We start from a table of 10 crystals of space group P-4m2. The columns give the band gap and formation energy, which were obtained from PBEsol calculations run in ABINIT 10.8.3.

\begin{tabular}{lrr}
\hline
crystal & band gap (eV) & formation energy (eV/atom) \\
\hline
NbW7 & 0.000 & 0.0764 \\
W7Mo & 0.000 & 0.0899 \\
Ge2SnPb & 0.000 & 0.1638 \\
RuW7 & 0.000 & 0.1469 \\
Si5C3 & 0.000 & 0.0274 \\
Si5Ge3 & 0.380 & 0.0128 \\
ScGaN2 & 1.909 & -1.0966 \\
ZrSiO4 & 2.077 & -2.6685 \\
HfSiO4 & 2.218 & -2.7319 \\
HfTiO4 & 2.382 & -3.2675 \\
\hline
\end{tabular}

Now compare formation energy with band gap. On the whole, the crystals with a higher formation energy are the ones whose band gap is smaller. If we pick out the 3 crystals that contain oxygen, their mean band gap is 2.226 eV, compared with 0.327 eV for the remaining ones.